Change in volume per atom and density of states near the Fermi level of tantalum-doped crystals

Listed below are 11 tantalum-doped crystals. Their change in volume per atom and density of states near the Fermi level were calculated in the unnamed code with HSE06.

| crystal | crystal structure | defect | change in volume (%) | DOS within 0.4 eV of the Fermi level (states/eV per atom) |
|---|---|---|---|---|
| Hf2Ge | I4/mcm | Ta-doped, cell of 24 atoms | -1.123 | 0.3 |
| AuSn | NiAs type | Ta-doped, cell of 32 atoms | -1.015 | 0.3 |
| Nb3S4 | P6_3/m | Ta-doped, cell of 28 atoms | -0.085 | 0.3 |
| TiCr2 | cubic Laves | Ta-doped, cell of 24 atoms | 0.447 | 0.4 |
| MoN | P6_3/mmc | Ta-doped, cell of 32 atoms | 0.583 | 0.3 |
| Al5Mo | R-3c | Ta-doped, cell of 48 atoms | 0.628 | 0.2 |
| Ir | fcc | Ta-doped, cell of 27 atoms | 0.783 | 0.6 |
| Ru | hcp | Ta-doped, cell of 36 atoms | 0.953 | 0.6 |
| AlRu | CsCl type | Ta-doped, cell of 32 atoms | 1.790 | 0.4 |
| VB2 | P6/mmm | Ta-doped, cell of 24 atoms | 2.818 | 0.3 |
| NiSi2 | fluorite | Ta-doped, cell of 24 atoms | 4.577 | 0.3 |

Ta-doped NiSi2 has the largest change in volume per atom (4.577 %), and Ta-doped Hf2Ge has the smallest change in volume per atom (-1.123 %). No clear link between density of states near the Fermi level and change in volume per atom appears here.